Calculations with PBEsol+U in VASP gave the minimum direct gaps of 9 crystals of two elements, which the table reports. Before these calculations, all structures had been relaxed with PBEsol. The calculations do not determine the mean atomic mass, which the formula gives.

| crystal | mean atomic mass (u) | minimum direct gap (eV) |
|---|---|---|
| HfO2 (P4_2/mnm) | 70.16 | 3.839 |
| ZnS (zinc blende) | 48.72 | 2.592 |
| NiO (P4_2/mmc) | 37.35 | 1.611 |
| GeO2 (P4_2/mnm) | 34.88 | 1.571 |
| ZnF2 (rutile) | 34.46 | 4.469 |
| NiF2 (rutile) | 32.23 | 4.530 |
| TiO2 (Pnma) | 26.62 | 3.646 |
| TiO2 (I4_1/amd) | 26.62 | 2.836 |
| TiO2 (P4_2/mnm) | 26.62 | 2.216 |

In this set, the mean atomic mass does not follow the minimum direct gap in any clear way. In the table, the minimum direct gap of NiF2 (4.530 eV) is the largest, and that of GeO2 (1.571 eV) the smallest.